**Crystals of space group R-3m that contain tin: density and volume per atom**

The table lists the density and volume per atom of 15 crystals of space group R-3m that contain tin, calculated with PBE in VASP. The calculations do not provide the mean atomic mass. It is obtained from the formula of each crystal.

| crystal | density (g/cm³) | mean atomic mass (u) | volume per atom (Å³) |
|---|---|---|---|
| Sn2C3 | 5.4 | 54.7 | 16.8 |
| VSn | 7.7 | 84.8 | 18.3 |
| Si4Sn | 3.8 | 46.2 | 20.3 |
| Nb3Sn2S2 | 6.6 | 82.9 | 21.0 |
| SnAs2 | 6.5 | 89.5 | 22.7 |
| SnP2 | 4.2 | 60.2 | 23.8 |
| ZrSn2S3 | 4.9 | 70.8 | 23.9 |
| Cd2Sn | 7.6 | 114.5 | 25.1 |
| Si3Sn4 | 5.3 | 79.9 | 25.2 |
| Sn2TeS | 5.8 | 99.3 | 28.6 |
| Sn2Pb3Se5 | 7.1 | 125.4 | 29.2 |
| GeSnTe2 | 6.2 | 111.6 | 30.0 |
| NaSr2Sn3 | 5.0 | 92.4 | 30.6 |
| GeSn2Te4 | 6.3 | 117.2 | 31.0 |
| TiSnTe3 | 5.9 | 109.9 | 31.1 |

A higher mean atomic mass generally goes with a larger volume per atom, although not in every case. VSn and SnP2 run against this tendency. VSn has the higher mean atomic mass of the two (84.8 u against 60.2 u), yet its volume per atom is smaller (18.3 Å³ against 23.8 Å³). The mean volume per atom is 30.2 Å³ among the 4 crystals that contain tellurium and 23.4 Å³ among the others. The largest volume per atom in the table belongs to TiSnTe3, at 31.1 Å³, and the smallest volume per atom to Sn2C3, at 16.8 Å³.